For 8 crystals that contain nitrogen, LDA calculations in SIESTA yield the formation energy, Fermi velocity and density of states near the Fermi level shown in the table.

```
crystal,formation energy (eV/atom),mean Fermi velocity (×10⁵ m/s),DOS within 0.2 eV of the Fermi level (states/eV per atom)
WMoN (R3m),-0.6163,4.17,0.535
ScHfN2 (R-3m),-2.6151,8.97,0.216
Hf2NO (R-3m),-2.5542,7.66,0.360
RuWN (R3m),-0.3149,3.60,0.463
Zr2CN (R-3m),-1.7463,8.35,0.248
TiMoCN (P4/mmm),-1.0183,6.33,0.492
TaVN2 (P-3m1),-1.6588,3.02,0.402
TiCrCN (P4/mmm),-0.9878,3.20,0.708
```

A higher density of states near the Fermi level usually goes with a higher formation energy in this set. TiCrCN and RuWN go the other way. TiCrCN has the higher density of states near the Fermi level, 0.708 states/eV per atom against 0.463 states/eV per atom, and still its formation energy is lower, -0.9878 eV/atom against -0.3149 eV/atom. TiCrCN tops the table in density of states near the Fermi level with 0.708 states/eV per atom. ScHfN2 sits at the bottom with 0.216 states/eV per atom.